The following table holds the formation energy, lattice parameter b and lattice parameter c of 10 crystals of space group Imm2 that contain sulfur. The values come from calculations in the unnamed plane-wave code with PBE+D3(BJ). The mean atomic mass follows from the chemical formula and is not a result of the calculations.

| crystal | formation energy (eV/atom) | b (Å) | c (Å) | mean atomic mass (u) |
|---|---|---|---|---|
| W3SnS8 | −0.63 | 23.95 | 5.8072 | 77.23 |
| W3MoS8 | −0.98 | 24.25 | 5.4620 | 75.33 |
| TaMo3Se2S6 | −0.98 | 24.25 | 5.5823 | 68.26 |
| TaWMo2S8 | −1.04 | 23.97 | 5.5341 | 67.76 |
| NbWMo2S8 | −1.04 | 23.92 | 5.5340 | 60.43 |
| VWMo2S8 | −1.00 | 23.80 | 5.4598 | 56.93 |
| Mo3SnS8 | −0.67 | 23.83 | 5.7967 | 55.25 |
| Nb3SnS8 | −0.88 | 23.79 | 5.8688 | 54.49 |
| Zr3SnS8 | −1.17 | 23.94 | 6.1172 | 54.07 |
| VMo3S8 | −1.01 | 23.72 | 5.4593 | 49.61 |

Crystals with a higher mean atomic mass tend to have a larger lattice parameter b. Compared with Zr3SnS8, VWMo2S8 has a higher mean atomic mass (56.93 u against 54.07 u) but a lattice parameter b that is smaller (23.80 Å against 23.94 Å). This pair runs against the tendency.